### The mean nearest-neighbour distance and density of states near the Fermi level of crystals that contain arsenic from calculation

We start with 13 crystals that contain arsenic. Their mean nearest-neighbour distance and density of states near the Fermi level were calculated with r2SCAN+SOC in the unnamed plane-wave code, and the table shows the results. The column with the mean atomic mass follows from the formula alone, not from the calculations.

| crystal | structure | mean nearest-neighbour distance (Å) | DOS within 0.2 eV of the Fermi level (states/eV per atom) | mean atomic mass (u) |
|---|---|---|---|---|
| Ga3BAs3N | Cm | 2.0408 | 0.053 | 57.3 |
| ZrZn4As2P2 | P4/mmm | 2.4666 | 0.130 | 62.7 |
| Al2InBiAs2 | P3m1 | 2.5704 | 0.143 | 87.9 |
| In2AsN | R3m | 2.2963 | 0.152 | 79.6 |
| TaSiAs | P4/nmm | 2.6074 | 0.224 | 94.7 |
| ZrZn4Sb2As2 | P4/mmm | 2.6656 | 0.270 | 82.9 |
| Cu3AsS4 | P-43m | 2.2728 | 0.279 | 49.2 |
| ZrZn4Bi2As2 | P4/mmm | 2.6885 | 0.323 | 102.3 |
| TaAs2 | P6_222 | 2.7865 | 0.496 | 110.3 |
| GaAs | rock salt | 2.6654 | 0.499 | 72.3 |
| W3As4 | I4/mmm | 2.6165 | 0.527 | 121.6 |
| MoSiAs | P4/nmm | 2.5612 | 0.537 | 66.3 |
| BaPdAs | P-6m2 | 2.8339 | 0.575 | 106.2 |

The mean nearest-neighbour distance is largest for BaPdAs (2.8339 Å) and smallest for Ga3BAs3N (2.0408 Å). As a rule, though not without exceptions, the crystals whose mean nearest-neighbour distance is larger also have a higher mean atomic mass. One exception is worth pointing out: ZrZn4Bi2As2 has a larger mean nearest-neighbour distance than W3As4 (2.6885 Å against 2.6165 Å), but its mean atomic mass is lower, 102.3 u compared with 121.6 u. Compare In2AsN and Cu3AsS4. Their mean nearest-neighbour distance is very similar, 2.2963 Å against 2.2728 Å, while the mean atomic mass is 79.6 u for In2AsN and 49.2 u for Cu3AsS4. Whether all of these crystals can be made is not something these calculations can answer. Some of them exist only on paper.